Point defects in crystals that contain oxygen: change in volume per atom and gap between filled and empty levels

The table lists change in volume per atom and gap between filled and empty levels for 14 point defects in crystals that contain oxygen. All values were calculated with PBEsol in the unnamed plane-wave code.

| crystal | crystal structure | defect | change in volume (%) | gap between filled and empty levels (eV) |
|---|---|---|---|---|
| Al2O3 | R-3c | 16.7% Br | 32.4 | 0.0 |
| CaZnO2 | P3m1 | 16.7% Cl | 13.5 | 0.0 |
| ScAlBi2O6 | R3 | Sn-doped, cell of 30 atoms | -0.8 | 0.0 |
| CaO | rock salt | 3.7% Ge | 3.4 | 0.0 |
| CaHgSO | P6_3mc | 25% F, +1.6% biaxial strain in the (0001) plane | 2.8 | 0.0 |
| BaZrO3 | P6_3/mmc | P-doped, cell of 30 atoms | 2.4 | 0.0 |
| Mg2Zn3CdO6 | Cm | La-doped, cell of 36 atoms | 4.2 | 0.0 |
| MgMoO4 | C2/m | In-doped, cell of 24 atoms | 3.3 | 0.0 |
| CaMo2PbO8 | I-4 | 12.5% Cl | 10.0 | 0.2 |
| Al2SiGeO7 | Cm | 14.3% F | 30.7 | 0.4 |
| Mg2BiAsO6 | Cmcm | 4.17% P | 2.3 | 0.5 |
| Sr3Al2O6 | I4/mmm | S-doped, cell of 44 atoms | 3.7 | 1.5 |
| SrTiO3 | I4/mcm | Ge-doped, cell of 40 atoms | -0.8 | 2.0 |
| LaAlO3 | R-3c | 25% P | 8.6 | 2.3 |

There is no clear pattern between the gap between filled and empty levels and the change in volume per atom in this data. Split the table by whether the crystals contain aluminium. The 5 that do average 14.9 % in change in volume per atom. The rest average 4.6 %.